## Outward shift of the neighbours and maximum shift of a host atom in a set of point defects in crystals that contain iron

The table below lists the outward shift of the neighbours and maximum shift of a host atom of 11 point defects in crystals that contain iron, all of which were calculated with EAM in LAMMPS 22 Jul 2025.

```
crystal     crystal structure                                                                 defect  mean outward shift of neighbours (Å)  max. shift of a host atom (Å)
FeCoNi6                P4/mmm            Co-on-Ni antisite (next to 4 Fe and 8 Ni), cell of 32 atoms                                 0.000                           0.00
Fe6NiPt                 Fm-3m                                    Fe-on-Ni antisite, cell of 32 atoms                                -0.004                           0.00
Fe2Co3Pt3               P-4m2      Fe-on-Co antisite (next to 4 Co, 4 Fe and 4 Pt), cell of 32 atoms                                -0.002                           0.01
FeNi6Pt                P4/mmm            Fe-on-Ni antisite (next to 8 Ni and 4 Pt), cell of 32 atoms                                 0.000                           0.01
FeCoNi                   I4mm                                           Ni vacancy, cell of 26 atoms                                -0.020                           0.02
Fe2Ni3Pt3                Pmm2                      Pt-on-Fe antisite (site 2 of 2), cell of 32 atoms                                 0.036                           0.06
Fe4CoNi2Pd               Amm2                                           Pd vacancy, cell of 31 atoms                                -0.058                           0.07
Fe7Co6Ni                 P2/m                             Co vacancy (site 2 of 3), cell of 27 atoms                                -0.079                           0.08
Fe6CoPt                  R-3m                                           Pt vacancy, cell of 31 atoms                                -0.034                           0.10
FeNi4Pd2Pt               Pmm2  Fe vacancy, −0.5% biaxial strain in the (010) plane, cell of 31 atoms                                -0.038                           0.15
Fe                     I4/mmm    Fe vacancy, −1% biaxial strain in the (001) plane, cell of 31 atoms                                -0.098                           0.36
```

The 8 crystals that contain nickel have a mean maximum shift of a host atom of 0.05 Å, compared with 0.16 Å for the rest. Crystals with a larger maximum shift of a host atom tend to have a smaller outward shift of the neighbours, although this is a general tendency and not a strict rule. The Pt-on-Fe antisite in Fe2Ni3Pt3 does not follow this trend, however: its maximum shift of a host atom is larger than that of the Fe-on-Ni antisite in Fe6NiPt (0.06 Å against 0.00 Å), yet its outward shift of the neighbours, 0.036 Å, is larger than the -0.004 Å of the Fe-on-Ni antisite in Fe6NiPt.